A look at Fermi velocity, formation energy, volume per atom and density of states near the Fermi level in crystals of three elements

What follows are the calculated Fermi velocity, formation energy, volume per atom and density of states near the Fermi level of 6 crystals of three elements. The method was PBE, and the program was VASP 6.6.1.

```
crystal	mean Fermi velocity (×10⁵ m/s)	formation energy (eV/atom)	volume per atom (Å³)	DOS within 0.2 eV of the Fermi level (states/eV per atom)
ScAlBi2 (R-3m)	5.081	-0.1234	27.09	0.556
LuInAu2 (Heusler)	9.008	-0.6598	20.83	0.419
Zn2PbSb (Pm)	9.362	0.1101	23.31	0.403
ZnCdTe2 (R-3m)	5.286	-0.2144	26.34	0.478
Mo2SiC (P-6m2)	4.193	-0.1240	12.58	0.399
Ca2LiMg (Heusler)	4.399	-0.0323	31.43	1.101
```

The volume per atom and the density of states near the Fermi level mostly move together. A larger volume per atom usually comes with a higher density of states near the Fermi level. The tendency does not hold for Zn2PbSb and LuInAu2. Of the two, Zn2PbSb has the larger volume per atom, at 23.31 Å³ compared with 20.83 Å³. But its density of states near the Fermi level of 0.403 states/eV per atom is lower than the 0.419 states/eV per atom of LuInAu2. Of all the crystals here, Ca2LiMg has the largest volume per atom, at 31.43 Å³. Mo2SiC has the smallest, at 12.58 Å³.